Calculated with MACE-MPA-0 in MACE, the lattice parameter a and density of 8 crystals with the zinc-blende structure are collected in the table below. The column for mean atomic mass follows from each formula and is not an output of the calculations.

```json
[
  {"crystal": "BiP", "a (Å)": 6.48, "mean atomic mass (u)": 120, "density (g/cm³)": 5.856},
  {"crystal": "PdSb", "a (Å)": 6.00, "mean atomic mass (u)": 114, "density (g/cm³)": 7.017},
  {"crystal": "RbBr", "a (Å)": 7.76, "mean atomic mass (u)": 83, "density (g/cm³)": 2.348},
  {"crystal": "NiSe", "a (Å)": 5.31, "mean atomic mass (u)": 69, "density (g/cm³)": 6.118},
  {"crystal": "BeTe", "a (Å)": 5.70, "mean atomic mass (u)": 68, "density (g/cm³)": 4.894},
  {"crystal": "NiSi", "a (Å)": 5.16, "mean atomic mass (u)": 43, "density (g/cm³)": 4.206},
  {"crystal": "MnSi", "a (Å)": 5.32, "mean atomic mass (u)": 42, "density (g/cm³)": 3.659},
  {"crystal": "TiC", "a (Å)": 4.71, "mean atomic mass (u)": 30, "density (g/cm³)": 3.801}
]
```

Lattice parameter a ranges from 4.71 Å for TiC up to 7.76 Å for RbBr. Mean atomic mass and lattice parameter a tend to rise together here, with some exceptions. Compare BiP with RbBr. The mean atomic mass of BiP is higher (120 u against 83 u), yet its lattice parameter a (6.48 Å) is smaller than that of RbBr (7.76 Å).